## A look at minimum direct gap, effective electron mass and effective hole mass in crystals that contain arsenic

The following table brings together 15 crystals that contain arsenic, with minimum direct gap, effective electron mass and effective hole mass for each, as calculated with r2SCAN in the program VASP 6.6.1.

```
crystal      structure  minimum direct gap (eV)  electron mass (mₑ)  hole mass (mₑ)
In8As5P3            P2                      0.4                0.03             0.1
Ga4InAs5         I-4m2                      0.6                0.04             0.1
AlIn3As4            Pm                      0.6                0.05             0.1
NaAs3             R-3m                      0.4                0.45             0.1
Ga5As4P           Imm2                      1.2                0.07             0.2
AlGa3As3P         Amm2                      1.4                0.10             0.2
BeGeAs2          I-42d                      1.4                0.32             0.2
Al3Sb2As         I-4m2                      1.3                0.18             0.2
Al5BAs6           P3m1                      0.5                0.12             0.2
Al4SbAs2P          I-4                      1.5                0.29             0.3
Al2B3As5           R3m                      0.8                0.36             0.3
Al5As4P            R3m                      2.6                0.32             0.3
KAs4BrO6        P6/mmm                      3.8                0.39             1.1
Tl2SnBiAsS6         P3                      1.4                0.41             1.1
B3AsO6              C2                      5.5                1.25             3.3
```

Among the 3 entries that contain indium, the mean minimum direct gap is 0.5 eV, while for the others it is 1.8 eV. Broadly speaking, a larger effective hole mass goes hand in hand with a larger minimum direct gap in this table. The trend does not always hold. Al2B3As5 has a larger effective hole mass than AlGa3As3P (0.3 mₑ against 0.2 mₑ), yet its minimum direct gap is smaller: 0.8 eV compared with 1.4 eV.